# Debye temperature, formation energy and elastic constant C12 computed for crystals of space group P3m1 that contain selenium

The table lists Debye temperature, formation energy and elastic constant C12 for 9 crystals of space group P3m1 that contain selenium, calculated with SevenNet-0 in SevenNet 0.13.0.

```
crystal     elastic Debye temperature (K)  formation energy (eV/atom)  C12 (GPa)
Hg4TeSe3                           105.57                       -0.20       36.3
Hg6TeSe5                           108.54                       -0.20       37.1
Hg3TeSeS                           114.54                       -0.16       31.6
Hg6SeS5                            141.48                       -0.14       41.3
Cd6TeSe5                           156.40                       -0.60       35.9
ZrHfSnSe6                          179.46                       -0.89       53.0
Zn6TeSe5                           225.24                       -0.67       44.7
Zn6TeSeS4                          268.35                       -0.70       50.2
Zn2Be2SeS3                         379.99                       -0.84       51.1
```

Where the elastic constant C12 is higher, the formation energy is mostly lower. The trend does not hold for Hg6SeS5 and Cd6TeSe5. Hg6SeS5 has the higher elastic constant C12, 41.3 GPa against 35.9 GPa, but its formation energy is higher, -0.14 eV/atom against -0.60 eV/atom.

The mean formation energy is -0.18 eV/atom among the 4 crystals that contain mercury and -0.74 eV/atom among the others. The series Zn6TeSe5 -0.67 eV/atom, Cd6TeSe5 -0.60 eV/atom, Hg6TeSe5 -0.20 eV/atom changes one element down a group, and the formation energy grows with each step.